# On the effective hole mass and effective electron mass of crystals that contain silicon

The following table lists 8 crystals that contain silicon together with their effective hole mass and effective electron mass, values that were obtained from LAK calculations carried out in VASP. The geometries were not relaxed anew here, but taken from an earlier relaxation with LDA.

| crystal | hole mass (mₑ) | electron mass (mₑ) |
|---|---|---|
| SiGeSn6O16 (Pmmm) | 1.50 | 0.3 |
| HfSiGePbO8 (P-1) | 1.70 | 0.4 |
| Si4SnC5 (R3m) | 0.63 | 0.4 |
| Si5GeN8 (Pm) | 1.10 | 0.4 |
| TaAlSi2O8 (I-4m2) | 1.92 | 1.4 |
| ScTaSi2O8 (I-4m2) | 2.46 | 1.9 |
| YTaSi2O8 (I-4m2) | 2.49 | 2.1 |
| SiSe2 (Fdd2) | 2.07 | 2.1 |

On the whole, crystals with a larger effective hole mass also tend to have a larger effective electron mass, although the tendency is not without exceptions. SiGeSn6O16 runs against this tendency: its effective hole mass of 1.50 mₑ is larger than that of Si4SnC5 (0.63 mₑ), yet its effective electron mass, 0.3 mₑ, is smaller than the 0.4 mₑ found for Si4SnC5.

The calculations do not indicate whether every crystal listed here can be made, and some of them are so far known only on paper.